The table lists gap between filled and empty levels and maximum atomic spin moment for 10 point defects in crystals that contain fluorine. All values were calculated with PBE0@PBE in GPAW. These calculations start from structures relaxed with PBEsol.

```
crystal	crystal structure	defect	gap between filled and empty levels (eV)	max. spin moment of an atom (μB)
PbF2	Pnma	12.5% In	2.08	0.306
CaF2	fluorite	F vacancy, cell of 47 atoms	2.35	0.028
LuYF6	Fm-3m	Y interstitial, cell of 33 atoms	2.06	0.206
CaPbF4	R-3m	Sb-doped, −1% biaxial strain in the (0001) plane, cell of 24 atoms	1.76	0.334
K4PtGeF12	P-3m1	H interstitial, cell of 37 atoms	3.65	0.649
CsBrF4	Immm	F vacancy (site 1 of 3), cell of 23 atoms	3.48	0.374
SrCaF4	R-3m	Ag-doped, −1.5% biaxial strain in the (0001) plane, cell of 24 atoms	3.26	0.577
Tl2SiF6	Fm-3m	Zn-doped, cell of 36 atoms	2.66	0.442
MgF2	rutile	S-doped, cell of 24 atoms	3.31	0.463
RbKAl2F8	Cmmm	Ge-doped, cell of 24 atoms	2.32	0.315
```

The H interstitial in K4PtGeF12 has the largest gap between filled and empty levels, at 3.65 eV. Sb-doped CaPbF4 has the smallest, at 1.76 eV. As a rule, a larger maximum atomic spin moment comes with a larger gap between filled and empty levels. The rule is not strict. Sb-doped CaPbF4 and the F vacancy in CaF2 are one exception. The maximum atomic spin moment of Sb-doped CaPbF4 is larger (0.334 μB against 0.028 μB). But its gap between filled and empty levels is smaller (1.76 eV against 2.35 eV).